Calculated formation energies of crystals that contain aluminium

In this round I calculated formation energies for 18 crystals that contain aluminium using GPAW 26.7.0 with PBE, and I list the values here. The column of mean atomic mass is derived from the formula of each crystal rather than calculated.

```
crystal       structure  formation energy (eV/atom)  mean atomic mass (u)
Al2CoNi            P2/m                     -0.6080                    43
Al5CuAg           P-6m2                     -0.0164                    44
Al2GaSb3           P3m1                     -0.1745                    81
AlIn2Sb3           P3m1                     -0.1340                   104
Al2In2SbAsP2       Pmm2                     -0.3009                    68
BaAl2PbO6           R32                     -2.1291                    49
Al2Ga2Ni7         P-6m2                     -0.3662                    55
Y3Al3Ni2Pd          P-6                     -0.7092                    63
AlRuBi2O6        P4/mmm                     -1.3019                    64
Al3GaAu2           Pmmm                     -0.1193                    91
Al8NiCu3             C2                     -0.2371                    39
NbAl3Cu3Mo           Pm                     -0.0359                    58
Al2GaIn2Sb5          Cm                     -0.1516                    96
Al3Ga4InSb8        P3m1                     -0.1475                    91
Al3Ga2Sb3As2         Cm                     -0.2490                    74
AlIn5As3N3           Cm                     -0.0568                    72
AlGa2In9As12         Cm                     -0.2660                    87
AlB2P3              R32                      0.0976                    24
```

I see no clear relation between formation energy and mean atomic mass in this table. AlB2P3 comes out with the highest formation energy in the table, 0.0976 eV/atom, while the lowest formation energy, -2.1291 eV/atom, belongs to BaAl2PbO6.